Minimum optical phonon frequency, maximum zone-centre phonon frequency without LO shift and density across crystals of space group C2/c

VASP 6.6.1 calculations with PBEsol give the minimum optical phonon frequency, maximum zone-centre phonon frequency without LO shift and density of the 10 crystals of space group C2/c listed here.

\begin{tabular}{lrrr}
\hline
crystal & min. optical phonon at Γ (cm⁻¹) & max. phonon at Γ, no LO shift (cm⁻¹) & density (g/cm³) \\
\hline
SrC2 & 54.4 & 1872 & 3.3 \\
LaNbS4 & 65.9 & 416 & 4.4 \\
Sc2Te3 & 67.1 & 226 & 6.2 \\
NaSbO2 & 68.4 & 580 & 4.9 \\
MgTi2ZnO6 & 71.8 & 837 & 3.8 \\
Li2TiO3 & 86.7 & 703 & 3.6 \\
CaC2 & 88.2 & 1878 & 2.3 \\
NiP2 & 98.1 & 461 & 4.7 \\
Si2SnO6 & 117.2 & 1095 & 4.1 \\
HfTi2N3 & 121.4 & 660 & 8.7 \\
\hline
\end{tabular}

Maximum zone-centre phonon frequency without LO shift and density tend to move in opposite directions across the table. One departure: HfTi2N3 exceeds LaNbS4 in maximum zone-centre phonon frequency without LO shift (660 cm⁻¹ against 416 cm⁻¹), while its density of 8.7 g/cm³ is higher than the 4.4 g/cm³ of LaNbS4. Among these crystals, HfTi2N3 shows the highest density and CaC2 the lowest, with 8.7 g/cm³ and 2.3 g/cm³.